We calculate the minimum direct gaps of 10 crystals that contain platinum with GLLB-SC, using GPAW, and collect the results in the table below. The crystal structures were relaxed with PBEsol before these calculations. The mean atomic mass is not a result of the calculations. It follows directly from the formula.

```
crystal                minimum direct gap (eV)  mean atomic mass (u)
ZnPtF6 (R-3m)                             4.43                  46.8
PdPtBr4 (Pc)                              1.94                 103.5
ZrPtSi (half-Heusler)                     2.38                 104.8
Pt4TeS7 (R3m)                             1.40                  94.4
Cs2PtCl6 (Fm-3m)                          3.59                  74.8
PtS (P4_2/mmc)                            1.32                 113.6
CdPtF6 (R-3)                              3.94                  52.7
PtI2 (P2_1/c)                             1.69                 149.6
Li8PtO6 (R-3)                             3.75                  23.1
PdPtI4 (Pc)                               1.20                 134.8
```

The minimum direct gap is largest for ZnPtF6, at 4.43 eV, and smallest for PdPtI4, at 1.20 eV. The minimum direct gap and the mean atomic mass mostly move in opposite directions: where the minimum direct gap is larger, the mean atomic mass is usually lower. ZrPtSi does not fit this tendency: its minimum direct gap is larger than that of Pt4TeS7 (2.38 eV against 1.40 eV), yet its mean atomic mass is higher, 104.8 u against 94.4 u.